For each of 15 films with (001) faces the table gives ionisation energy, electron affinity and minimum direct gap from LAK calculations run in VASP. The calculations use structures relaxed previously with r2SCAN.

| crystal | crystal structure | film | ionisation energy (eV) | electron affinity (eV) | minimum direct gap (eV) |
|---|---|---|---|---|---|
| SnO2(001) | Fd-3m | 11.2 Å | 6.529 | 4.875 | 1.65 |
| TiO2(001) | C2/m | 12.5 Å | 7.284 | 4.163 | 3.40 |
| CaMoO4(001) | I4_1/a | 11.3 Å | 7.752 | 3.954 | 3.80 |
| Al4GeO8(001) | C2/m | 22.8 Å | 6.902 | 3.915 | 2.99 |
| Pb3TeSe2(001) | Immm | 19.8 Å | 4.582 | 3.849 | 0.73 |
| SrSnTe2(001) | – | 13 Å, Sn at the surface | 4.713 | 3.817 | 0.90 |
| KSbS2(001) | C2/c | 5.8 Å | 4.999 | 3.209 | 1.79 |
| Ge(001) | diamond | 8.5 Å, H-capped | 4.966 | 3.087 | 1.88 |
| SrCaTe2(001) | – | 13 Å, Ca at the surface | 5.163 | 2.776 | 2.39 |
| Sc2AlN3(001) | C2/m | 17.7 Å | 3.809 | 2.577 | 1.48 |
| PbS(001) | rock salt | 5.9 Å | 4.637 | 2.430 | 2.39 |
| MgHf2O5(001) | Cmcm | 10.4 Å | 5.733 | 1.786 | 4.15 |
| BaO2(001) | I4/mmm | 10.1 Å | 4.701 | 1.721 | 2.98 |
| Li4HN(001) | I4_1/a | 4.9 Å | 2.578 | 1.484 | 1.11 |
| BaCl2(001) | Pnma | 9.4 Å | 7.294 | 1.291 | 6.01 |

On the whole, the ionisation energy is higher for crystals whose minimum direct gap is larger. An exception: BaO2(001) has a larger minimum direct gap than SnO2(001) (2.98 eV against 1.65 eV), yet its ionisation energy is lower (4.701 eV against 6.529 eV). Compared with KSbS2(001), PbS(001) too combines a larger minimum direct gap (2.39 eV against 1.79 eV) with a lower ionisation energy (4.637 eV against 4.999 eV). Close in minimum direct gap (2.99 eV, 2.98 eV), Al4GeO8(001) and BaO2(001) are clearly apart in ionisation energy (6.902 eV, 4.701 eV). Mean minimum direct gap: 1.34 eV for the 3 crystals that contain tellurium, 2.80 eV for the remaining ones.